This table holds 9 films with (11-20) faces. Its columns give the surface energy, work function and mean nearest-neighbour distance. All values came from PBEsol calculations in GPAW 26.7.0.

```
crystal         crystal structure    film  surface energy (J/m²)  work function (eV)  mean nearest-neighbour distance (Å)
GeBiTe2(11-20)               R-3m   4.1 Å                    0.3                4.17                               2.7853
PtTe2(11-20)            CdI2 type  10.1 Å                    0.9                4.86                               2.6016
In3Pd2(11-20)               P-3m1   9.1 Å                    1.0                4.45                               2.7120
ZnAl4Pd(11-20)               R-3m   6.2 Å                    1.3                4.51                               2.5348
Ag3Pd(11-20)                P-6m2   4.2 Å                    1.4                4.54                               2.7264
NaCoO2(11-20)                R-3m   5.8 Å                    1.7                3.39                               1.9647
HfC(11-20)                 P6_3mc   3.8 Å                    1.8                3.73                               2.1369
MoSi3C4(11-20)               P3m1   7.7 Å                    2.5                4.78                               1.8562
ZrBeSi(11-20)            P6_3/mmc   9.3 Å                    2.5                4.45                               2.3541
```

GeBiTe2(11-20) had the largest mean nearest-neighbour distance in the table, 2.7853 Å. MoSi3C4(11-20) had the smallest, 1.8562 Å. We saw a tendency in the table. Where the mean nearest-neighbour distance was larger, the surface energy was mostly lower. The tendency failed for Ag3Pd(11-20) and PtTe2(11-20). Ag3Pd(11-20) had a larger mean nearest-neighbour distance (2.7264 Å against 2.6016 Å). But its surface energy of 1.4 J/m² was higher than the 0.9 J/m² of PtTe2(11-20).